Each row is one of 7 crystals that contain nitrogen. The columns give the density and mean nearest-neighbour distance. These were calculated in ABINIT with RPBE.

```
crystal  structure  density (g/cm³)  mean nearest-neighbour distance (Å)
NbN        WC type              8.0                                 2.25
InN       wurtzite              6.5                                 2.20
YAlN2        P-6m2              4.1                                 2.18
ScInN2        P3m1              5.0                                 2.15
Al2PN         P3m1              2.7                                 2.04
GaAlN2       P-4m2              4.5                                 1.94
B2PN          P3m1              3.1                                 1.70
```

The density and the mean nearest-neighbour distance tend to rise together. A higher density mostly goes with a larger mean nearest-neighbour distance. One exception is ScInN2. It has a higher density than YAlN2 (5.0 g/cm³ against 4.1 g/cm³), but a smaller mean nearest-neighbour distance (2.15 Å against 2.18 Å).